### Bismuth-doped crystals: change in volume per atom and substitution energy

For 10 bismuth-doped crystals I computed the change in volume per atom and substitution energy with r2SCAN+D3(BJ) in VASP, and the results are collected in the table below.

| crystal | crystal structure | defect | change in volume (%) | substitution energy (eV) |
|---|---|---|---|---|
| TiSnTe2S2 | P3m1 | Bi-doped, cell of 24 atoms | 1.18 | 0.523 |
| Sn4Se5S3 | Cm | Bi-doped, cell of 24 atoms | 1.26 | 1.198 |
| GaInTeSe | R3m | Bi-doped, cell of 28 atoms | -0.41 | 1.452 |
| TiS3 | P2_1/m | Bi-doped, cell of 32 atoms | 2.11 | 1.805 |
| Mo2SeS3 | P-3m1 | Bi-doped, cell of 36 atoms | 1.08 | 2.268 |
| HfSe2 | CdI2 type | Bi-doped, cell of 27 atoms | 1.28 | 3.200 |
| TaMoSe2S2 | P-6m2 | Bi-doped, cell of 24 atoms | 4.48 | 4.894 |
| TiMoSeS3 | P3m1 | Bi-doped, cell of 24 atoms | 3.70 | 5.456 |
| TaWS4 | P-6m2 | Bi-doped, cell of 24 atoms | 4.20 | 5.585 |
| NbMo3S8 | Pmm2 | Bi-doped, cell of 24 atoms | 5.56 | 5.848 |

On the whole, a larger change in volume per atom goes along with a higher substitution energy in this set. One pair that goes against the trend is Bi-doped TiSnTe2S2 and Bi-doped GaInTeSe. The change in volume per atom is 1.18 % for Bi-doped TiSnTe2S2 and -0.41 % for Bi-doped GaInTeSe, while the substitution energy is 0.523 eV and 1.452 eV, so the substitution energy of Bi-doped TiSnTe2S2 is lower despite its larger change in volume per atom. Bi-doped Sn4Se5S3 versus Bi-doped Mo2SeS3 breaks the pattern too. Although Bi-doped Sn4Se5S3 is the one with the larger change in volume per atom (1.26 %, where Bi-doped Mo2SeS3 has 1.08 %), its substitution energy is lower, with 1.198 eV for Bi-doped Sn4Se5S3 compared with 2.268 eV for Bi-doped Mo2SeS3.